Crystals that contain oxygen: degree of spin polarisation near the Fermi level and density of states near the Fermi level

This table holds calculated degree of spin polarisation near the Fermi level and density of states near the Fermi level of 19 crystals that contain oxygen. Method: PBE, program: VASP.

| crystal | degree of spin polarisation (%) | DOS within 0.2 eV of the Fermi level (states/eV per atom) |
|---|---|---|
| TbO (rock salt) | 89.2 | 2.51 |
| PrCuO2 (R-3m) | 100.0 | 1.17 |
| MgCuO2 (R-3m) | 99.8 | 0.79 |
| LaCo2BO6 (R32) | 67.5 | 0.78 |
| Mn3Fe2O5 (R-3m) | 5.0 | 0.67 |
| CaRu2PbO6 (Imm2) | 30.9 | 0.62 |
| Na2CrO2 (Immm) | 76.5 | 0.57 |
| La2MgCrO6 (R-3) | 100.0 | 0.54 |
| TiTaN2O (Fmmm) | 87.8 | 0.46 |
| Sr2MnOsO6 (P4/mmm) | 33.3 | 0.44 |
| La2VMnO6 (P4/mmm) | 25.2 | 0.43 |
| TiWO4 (Imm2) | 33.9 | 0.40 |
| SrMn2O3 (Cmmm) | 27.7 | 0.39 |
| KHf2TiO6 (Fm-3m) | 94.1 | 0.36 |
| VMoO5 (Amm2) | 59.2 | 0.35 |
| SrCaVO4 (I4mm) | 83.0 | 0.32 |
| LaTiFe2O6 (P3m1) | 100.0 | 0.22 |
| MnZnCd2O4 (Cm) | 69.5 | 0.12 |
| MnCdO2 (P4/mmm) | 85.8 | 0.11 |

Averaged over the 6 crystals that contain manganese, the degree of spin polarisation near the Fermi level is 41.1 %. The remaining crystals average 78.6 %. The degree of spin polarisation near the Fermi level does not follow the density of states near the Fermi level in any clear way here.